# Formation energy, mean nearest-neighbour distance and density of states near the Fermi level for crystals of space group Pmm2

Below you will find 13 crystals of space group Pmm2. Their formation energy, mean nearest-neighbour distance and density of states near the Fermi level were computed with PBEsol in VASP.

```
crystal,formation energy (eV/atom),mean nearest-neighbour distance (Å),DOS within 0.2 eV of the Fermi level (states/eV per atom)
GaBSbN,-0.05,1.91,0.2
CoNi2Pt,-0.01,2.50,1.3
Zr2TaVSi4,-0.42,2.63,0.7
ZrTaV2Si4,-0.38,2.51,0.7
CsTiSeO,-1.56,2.31,0.5
CoCuAgSn,0.07,2.62,0.5
Cu2AgSn,0.03,2.72,0.3
Ti2PdPt,-0.77,2.72,1.1
MnFeNi3Pt3,-0.20,2.57,0.7
KInSeO,-1.07,2.36,0.1
HfTiCuAs3,-0.64,2.61,0.5
Cr2RuMoN4,-0.33,2.00,0.6
CuAuPdSn,-0.24,2.74,0.4
```

Knowing the mean nearest-neighbour distance of one of these crystals tells you little about its density of states near the Fermi level. The highest density of states near the Fermi level in the table belongs to CoNi2Pt (1.3 states/eV per atom). The lowest density of states near the Fermi level belongs to KInSeO (0.1 states/eV per atom).